## Calculated exciton binding energy and refractive index at 589 nm with excitons of crystals of space group P2_1/c

Below you will find 10 crystals of space group P2_1/c, together with their exciton binding energy and refractive index at 589 nm with excitons. These numbers were calculated using VASP and HSE06+BSE. A separate method, HSE06+D3, was used to relax the crystal structures before these calculations were run. The mean atomic mass is included for comparison. It follows from the formula rather than from the calculations.

```json
[
  {"crystal": "H4C5", "binding energy of the lowest direct exciton (eV)": 1.35, "refractive index at 589 nm, with excitons": 2.0, "mean atomic mass (u)": 7.1},
  {"crystal": "H4CN2O", "binding energy of the lowest direct exciton (eV)": 2.00, "refractive index at 589 nm, with excitons": 1.6, "mean atomic mass (u)": 7.5},
  {"crystal": "H4CSN2", "binding energy of the lowest direct exciton (eV)": 2.43, "refractive index at 589 nm, with excitons": 1.8, "mean atomic mass (u)": 9.5},
  {"crystal": "SiH3F", "binding energy of the lowest direct exciton (eV)": 2.47, "refractive index at 589 nm, with excitons": 1.6, "mean atomic mass (u)": 10.0},
  {"crystal": "H4SeCN2", "binding energy of the lowest direct exciton (eV)": 1.83, "refractive index at 589 nm, with excitons": 1.9, "mean atomic mass (u)": 15.4},
  {"crystal": "CdH6C2", "binding energy of the lowest direct exciton (eV)": 1.09, "refractive index at 589 nm, with excitons": 2.0, "mean atomic mass (u)": 15.8},
  {"crystal": "GeH3F", "binding energy of the lowest direct exciton (eV)": 1.97, "refractive index at 589 nm, with excitons": 1.7, "mean atomic mass (u)": 18.9},
  {"crystal": "TeH4CN2", "binding energy of the lowest direct exciton (eV)": 1.50, "refractive index at 589 nm, with excitons": 2.0, "mean atomic mass (u)": 21.5},
  {"crystal": "HgH6C2", "binding energy of the lowest direct exciton (eV)": 1.40, "refractive index at 589 nm, with excitons": 1.9, "mean atomic mass (u)": 25.6},
  {"crystal": "GeS2", "binding energy of the lowest direct exciton (eV)": 0.95, "refractive index at 589 nm, with excitons": 2.4, "mean atomic mass (u)": 45.6}
]
```

There is a tendency here: the larger the exciton binding energy, the lower the refractive index at 589 nm with excitons. It does not hold for every pair. Compared with H4CN2O, H4CSN2 has the larger exciton binding energy (2.43 eV against 2.00 eV), yet its refractive index at 589 nm with excitons of 1.8 is higher than the 1.6 of H4CN2O.